For 20 crystals of two elements, volume per atom and minimum direct gap were computed with Quantum ESPRESSO 7.5 at the AM05 level and are collected below. Unlike the other columns, the mean atomic mass comes from the formula alone.

| crystal | volume per atom (Å³) | minimum direct gap (eV) | mean atomic mass (u) |
|---|---|---|---|
| Si3N4 (P6_3/m) | 10.530 | 4.37 | 20 |
| ZrO2 (fluorite) | 10.829 | 3.79 | 41 |
| ZrO2 (P4_2/nmc) | 11.170 | 4.12 | 41 |
| LiN3 (R-3m) | 11.386 | 4.25 | 12 |
| TiO2 (I4_1/amd) | 11.393 | 2.45 | 27 |
| BP (zinc blende) | 11.570 | 3.34 | 21 |
| SnO2 (I4_1/amd) | 13.844 | 1.83 | 50 |
| Ta2O5 (Cmmm) | 13.860 | 2.76 | 63 |
| GeO2 (P3_221) | 14.011 | 3.43 | 35 |
| SnC (wurtzite) | 15.923 | 1.00 | 65 |
| MgSe (rock salt) | 20.326 | 2.49 | 52 |
| AlP (wurtzite) | 20.524 | 2.30 | 29 |
| InP (wurtzite) | 25.327 | 0.67 | 73 |
| CsF (rock salt) | 27.648 | 5.77 | 76 |
| ZnTe (zinc blende) | 28.158 | 1.29 | 96 |
| CdSe (wurtzite) | 28.378 | 0.57 | 96 |
| AlSb (zinc blende) | 29.316 | 1.46 | 74 |
| PbTe (rock salt) | 33.724 | 0.69 | 167 |
| MgTe (zinc blende) | 33.826 | 2.42 | 76 |
| CsI (CsCl type) | 49.153 | 3.88 | 130 |

Crystals with a larger volume per atom tend to have a higher mean atomic mass as well. For BP and ZrO2 (fluorite), the trend is reversed: 11.570 Å³ against 10.829 Å³ in volume per atom, but 21 u against 41 u in mean atomic mass, so the mean atomic mass of BP is lower. A further exception is AlP: its volume per atom of 20.524 Å³ is larger than the 13.844 Å³ of SnO2, yet its mean atomic mass of 29 u is lower than that of SnO2 (50 u).